Calculations with optB88-vdW in SIESTA yield the effective hole mass and density of the 9 crystals of space group R3m that contain selenium in the table. The column of mean atomic mass is derived from the formula rather than calculated. These calculations say nothing about whether all the crystals can be made. Some of them exist only on paper.

| crystal | hole mass (mₑ) | mean atomic mass (u) | density (g/cm³) |
|---|---|---|---|
| Mg5Se2S3 | 0.78 | 38 | 2.51 |
| VCu3SeS3 | 0.71 | 52 | 4.27 |
| VCu3Se3S | 0.63 | 64 | 4.96 |
| Zn4CdSe2S3 | 0.36 | 63 | 4.67 |
| Cd7Se3S4 | 0.29 | 82 | 4.96 |
| ZnSe | 0.25 | 72 | 5.14 |
| Zn4TeSe3 | 0.23 | 78 | 5.26 |
| GeSb2Se4 | 0.22 | 90 | 5.45 |
| GaSe | 0.16 | 74 | 4.75 |

A larger effective hole mass mostly goes with a lower mean atomic mass. A counterexample is Cd7Se3S4, whose effective hole mass of 0.29 mₑ is larger than the 0.16 mₑ of GaSe, while its mean atomic mass, 82 u, is higher than the 74 u found for GaSe.

A mean effective hole mass of 0.55 mₑ holds for the 5 crystals that contain sulfur, and one of 0.21 mₑ for the others. In the table, the largest effective hole mass belongs to Mg5Se2S3 (0.78 mₑ) and the smallest effective hole mass to GaSe (0.16 mₑ).